Results for crystals that contain tin: density of states near the Fermi level and volume per atom

This page gives calculated density of states near the Fermi level and volume per atom for 12 crystals that contain tin. The calculations were done in CP2K 2026.2 at the LDA level.

```
crystal,DOS within 0.2 eV of the Fermi level (states/eV per atom),volume per atom (Å³)
Si2GeSn2 (R3m),0.0,25.1
Si4GeSn3 (P2),0.0,24.4
SiGe2Sn (R3m),0.0,23.8
Zn2Sn2TeSe3 (P4/mmm),0.2,22.9
Cu3Ag3Sn2 (Pmm2),0.3,15.8
MoSnSe2S2 (P3m1),0.3,20.2
Ag3Sn (P-3m1),0.3,18.3
Zn3SnTe4 (P4/mmm),0.3,24.4
CuAgSn (P3m1),0.3,17.3
Ni3Sn2Sb2 (C2/m),0.4,17.4
Sn3Sb (Pmmm),0.5,27.3
MgGe2SnTe5 (P3m1),0.6,27.2
```

We see no clear connection between the volume per atom and the density of states near the Fermi level here. Measured volumes are usually slightly larger than those from LDA, so the calculated densities are slightly too high.